**Calculated minimum direct gaps of crystals that contain zinc**

Below are the minimum direct gaps of 11 crystals that contain zinc. The values are results of PBE0@PBE calculations carried out with GPAW. The geometries were taken from earlier relaxations with PBEsol. The column of mean atomic mass is derived from the formula of each crystal rather than calculated.

```json
[
  {"crystal": "ZnGeP2", "structure": "I-42d", "minimum direct gap (eV)": 2.65, "mean atomic mass (u)": 50},
  {"crystal": "LiZnPS4", "structure": "I-4", "minimum direct gap (eV)": 5.02, "mean atomic mass (u)": 33},
  {"crystal": "Mg3Zn2O5", "structure": "Immm", "minimum direct gap (eV)": 5.01, "mean atomic mass (u)": 28},
  {"crystal": "MgZnS2", "structure": "R3m", "minimum direct gap (eV)": 4.33, "mean atomic mass (u)": 38},
  {"crystal": "MgZnO2", "structure": "Pmm2", "minimum direct gap (eV)": 4.82, "mean atomic mass (u)": 30},
  {"crystal": "ZnS", "structure": "wurtzite", "minimum direct gap (eV)": 4.22, "mean atomic mass (u)": 49},
  {"crystal": "Mg3ZnO4", "structure": "Pm-3m", "minimum direct gap (eV)": 5.86, "mean atomic mass (u)": 25},
  {"crystal": "ZnCdSe2", "structure": "P3m1", "minimum direct gap (eV)": 2.34, "mean atomic mass (u)": 84},
  {"crystal": "Zn3N2O8", "structure": "P2_1/c", "minimum direct gap (eV)": 6.35, "mean atomic mass (u)": 27},
  {"crystal": "ZnAg2GeS4", "structure": "I-4", "minimum direct gap (eV)": 2.72, "mean atomic mass (u)": 60},
  {"crystal": "Zn2Cd2TeSe3", "structure": "Cm", "minimum direct gap (eV)": 1.87, "mean atomic mass (u)": 90}
]
```

The mean atomic mass and the minimum direct gap tend to change in opposite directions: crystals with a higher mean atomic mass mostly have a smaller minimum direct gap. LiZnPS4 has a higher mean atomic mass than Mg3Zn2O5 (33 u against 28 u), but its minimum direct gap is larger (5.02 eV against 5.01 eV). The mean minimum direct gap is 5.51 eV for the 4 crystals that contain oxygen and 3.31 eV for all other crystals in the table. Zn3N2O8 has the largest minimum direct gap (6.35 eV) and Zn2Cd2TeSe3 the smallest (1.87 eV).